This page collects calculated maximum zone-centre phonon frequency without LO shift, bulk modulus, minimum optical phonon frequency and Debye temperature for 9 crystals of space group I-4m2. The calculations were carried out in VASP 6.6.1 at the PBEsol level.

```
crystal     max. phonon at Γ, no LO shift (cm⁻¹)  bulk modulus (GPa)  min. optical phonon at Γ (cm⁻¹)  elastic Debye temperature (K)
Ga2InBi2As                                212.95                45.4                            15.96                          177.7
ZnCd2Te2Se                                186.32                47.7                            38.09                          186.0
Mg3TeSe2                                  306.03                43.6                            53.02                          216.5
MgScS2I                                   376.48                52.8                            49.03                          233.5
AlGa4Sb5                                  329.65                52.2                            40.82                          260.4
Zn3SeS2                                   320.26                73.9                            66.64                          321.5
TaVO4                                     639.33               173.6                            98.49                          406.7
HfGeO4                                    739.76               187.7                           141.61                          422.8
Si5Ge                                     494.82                89.6                           108.32                          551.1
```

When the crystals are compared by bulk modulus, those with the higher values are mostly found to have a higher Debye temperature too. An exception is found for Ga2InBi2As and Mg3TeSe2: the bulk modulus of Ga2InBi2As is higher (45.4 GPa against 43.6 GPa), yet its Debye temperature is lower (177.7 K against 216.5 K). Of all crystals in the table, Mg3TeSe2 has the lowest bulk modulus (43.6 GPa) and HfGeO4 the highest (187.7 GPa).